# Bulk modulus and elastic constant C13 calculated for crystals that contain sulfur

The following table gathers 13 crystals that contain sulfur. For each of them, the bulk modulus and elastic constant C13 were obtained by calculation with rev-vdW-DF2 in CP2K.

```
crystal	structure	bulk modulus (GPa)	C13 (GPa)
CaYSbS	P4/mmm	58.7	18
MoSeS	P-3m1	53.0	12
Sn2Pb2TeSe2S	P4/mmm	46.1	10
Sb2S3	R-3m	40.8	24
SnSeS	P-3m1	35.0	19
HfSnS4	P3m1	37.2	12
GeSnS2	R3m	41.6	29
Zr2Se3S	P3m1	36.1	10
WSeS	P-3m1	55.2	11
MoSeS	P3m1	49.2	31
NbMoSe3S	P3m1	49.8	12
TaMoSe2S2	P-6m2	54.2	12
ZrHfSe2S2	P3m1	39.0	11
```

The bulk modulus of MoSeS (P3m1) (49.2 GPa) is close to that of NbMoSe3S (49.8 GPa). Their elastic constant C13, however, differs clearly, 31 GPa against 12 GPa. One looks in vain here for a clear link between the bulk modulus and the elastic constant C13. If we separate the 9 crystals that contain selenium from the rest, the mean elastic constant C13 is 14 GPa in the first group and 21 GPa in the second.